The table lists the mean nearest-neighbour distance and formation energy of 18 crystals of space group Imm2, calculated with PBEsol in VASP 6.6.1. Unlike the other columns, the mean atomic mass is obtained directly from the formula and not from the calculations.

\begin{tabular}{lrrr}
\hline
crystal & mean nearest-neighbour distance (Å) & mean atomic mass (u) & formation energy (eV/atom) \\
\hline
CdHg2Te2Se & 2.7415 & 141.3 & -0.2493 \\
TiNbVN3 & 2.0774 & 39.0 & -1.4493 \\
Cd2PbSe3 & 2.6796 & 111.5 & -0.4454 \\
V2SeS & 2.4072 & 53.2 & -0.7790 \\
Ba3SrBiSb & 3.5254 & 138.4 & -0.8426 \\
Zn3Cd & 2.7146 & 77.1 & 0.0809 \\
TiRuMo2C2 & 2.0330 & 60.8 & -0.2204 \\
MgCdHg3Te5 & 2.8082 & 137.6 & -0.3161 \\
Al3Ga2As5 & 2.4546 & 59.5 & -0.3837 \\
VW3Si4Ge4 & 2.6046 & 83.8 & -0.2542 \\
SiGeSn & 2.4740 & 73.1 & 0.0907 \\
Mg2ZnBe2O5 & 1.7606 & 21.2 & -2.4163 \\
TaNbBi2 & 2.8501 & 173.0 & 0.3766 \\
NbW3Si7Ge & 2.6157 & 76.1 & -0.4264 \\
AuSi2P3 & 2.2606 & 57.7 & -0.1617 \\
ZnAg3 & 2.7514 & 97.2 & -0.0365 \\
ZrHfS & 2.6003 & 100.6 & -1.1354 \\
ZnCd2Hg2Te5 & 2.7643 & 132.9 & -0.2755 \\
\hline
\end{tabular}

The mean nearest-neighbour distance is largest for Ba3SrBiSb, at 3.5254 Å, and smallest for Mg2ZnBe2O5, at 1.7606 Å. A higher mean atomic mass tends to accompany a larger mean nearest-neighbour distance, though not in every case. TiRuMo2C2 and V2SeS are one exception. TiRuMo2C2 has the higher mean atomic mass of the two, 60.8 u compared with 53.2 u, while its mean nearest-neighbour distance, 2.0330 Å, is smaller than that of V2SeS, 2.4072 Å. The mean atomic mass of Ba3SrBiSb (138.4 u) is close to that of MgCdHg3Te5 (137.6 u). Their mean nearest-neighbour distance, however, differs clearly, at 3.5254 Å and 2.8082 Å.